# Crystals that contain cadmium: density and volume per atom

The rows hold 18 crystals that contain cadmium. Their density and volume per atom are calculated values, obtained with PBE+D3(BJ) in SIESTA 5.4.2. Mean atomic masses follow from the formulas. They are not results of the calculations.

```
crystal,density (g/cm³),mean atomic mass (u),volume per atom (Å³)
ZnCdO2 (Pmc2_1),6.136,52.4,14.19
CdSnO2 (Imma),6.391,65.8,17.09
MgCdO2 (P4/mmm),5.931,42.2,11.81
ZnCdC2O6 (R-3),4.662,29.8,10.61
ZnCd3S4 (Cm),4.623,66.4,23.83
Zn5Cd3S8 (Pm),4.483,57.5,21.31
CdO (zinc blende),6.370,64.2,16.74
Cs2CdClF3 (Immm),4.468,67.2,24.99
MgCdTe2 (P-4m2),4.733,98.0,34.38
ZnCdAs4 (F222),5.801,79.6,22.78
CaCd2Sb2 (P-3m1),6.015,101.7,28.07
CdHg3Te4 (P-43m),7.448,153.1,34.13
ZnCdSiGeO6 (R3),5.972,37.4,10.41
ZnCdHgSe3 (P3m1),6.177,102.5,27.57
MgZnCd2O4 (Amm2),5.264,47.3,14.92
HgCdTe2 (R3m),6.731,142.1,35.04
Zn2Cd2GeSnO8 (Pmm2),6.305,48.2,12.70
ZnCdO2 (P-4m2),6.132,52.4,14.20
```

The largest volume per atom belongs to HgCdTe2 (35.04 Å³), and the smallest volume per atom to ZnCdSiGeO6 (10.41 Å³). Crystals with a higher mean atomic mass tend to have a larger volume per atom.

ZnCdO2 (Pmc2_1) breaks the tendency. With 52.4 u, its mean atomic mass is higher than the 47.3 u of MgZnCd2O4. Its volume per atom of 14.19 Å³ is smaller than the 14.92 Å³ of MgZnCd2O4. Split the table. The 3 crystals that contain tellurium average 34.52 Å³ in volume per atom, the remaining ones 18.08 Å³.